Comparison of crystals of space group P4mm that contain oxygen by elastic constant C12, minimum optical phonon frequency and longitudinal speed of sound

The 6 crystals of space group P4mm that contain oxygen in the table were treated with MACE-MPA-0 in MACE, and their elastic constant C12, minimum optical phonon frequency and longitudinal speed of sound are given as calculated.

```
crystal	C12 (GPa)	min. optical phonon at Γ (cm⁻¹)	longitudinal speed of sound (km/s)
Th2SbIO2	86	88	4.5
Sr2ZrHfO6	79	40	6.0
Th2BiIO2	70	75	3.2
Th2AsIO2	52	61	4.3
CeCu2BiSe2O2	42	46	3.6
Th2PIO2	22	55	3.1
```

The lowest longitudinal speed of sound, 3.1 km/s, belongs to Th2PIO2, and the highest, 6.0 km/s, to Sr2ZrHfO6. Crystals with a higher elastic constant C12 tend to have a higher longitudinal speed of sound as well.

Th2SbIO2 is an exception: its elastic constant C12 is higher than that of Sr2ZrHfO6 (86 GPa against 79 GPa), yet its longitudinal speed of sound is lower (4.5 km/s against 6.0 km/s). Moving down the group gives no uniform change in longitudinal speed of sound: Th2PIO2 3.1 km/s, Th2AsIO2 4.3 km/s, Th2SbIO2 4.5 km/s, Th2BiIO2 3.2 km/s. Calculations of this kind do not show whether all of these crystals can be made, and some of them exist only on paper.